**Minimum optical phonon frequency and volume per atom of crystals that contain copper**

This table summarises the minimum optical phonon frequency and volume per atom of 12 crystals that contain copper. The values are not measured but were calculated with PBEsol in VASP. It should be kept in mind that the mean atomic mass is determined by the formula, not by the calculations.

| crystal | min. optical phonon at Γ (cm⁻¹) | mean atomic mass (u) | volume per atom (Å³) |
|---|---|---|---|
| CuRu (R-3m) | 136.31 | 82.31 | 12.6 |
| Cu7Ir (P4/mmm) | 110.93 | 79.63 | 11.8 |
| AlCu (P2/m) | 98.67 | 45.26 | 13.2 |
| Cu3Sn (P6_3/mmc) | 86.30 | 77.34 | 13.9 |
| CuMo (P4/nmm) | 74.38 | 79.75 | 13.7 |
| TlCu3O2 (R-3m) | 64.49 | 71.17 | 16.4 |
| Al2CuIr (P6_3mc) | 59.21 | 77.43 | 14.4 |
| CuBiSeO (P4/nmm) | 52.86 | 91.87 | 16.9 |
| CuAuSn2 (Pmma) | 32.35 | 124.48 | 20.5 |
| ScGaCuC2 (P-4m2) | −32.85 | 40.45 | 13.0 |
| Cu4BrN (P-43m) | −35.81 | 58.02 | 17.3 |
| Cu2S (R-3m) | −45.47 | 53.05 | 19.5 |

As a rule, though with some exceptions, the crystals with a higher minimum optical phonon frequency are those with a smaller volume per atom. TlCu3O2 departs from this trend. Its minimum optical phonon frequency is higher than that of ScGaCuC2 (64.49 cm⁻¹ against −32.85 cm⁻¹), yet its volume per atom is larger (16.4 Å³ against 13.0 Å³). By the usual convention, imaginary phonon frequencies appear in the table as negative numbers. Any such entry signals that the structure is unstable in this arrangement.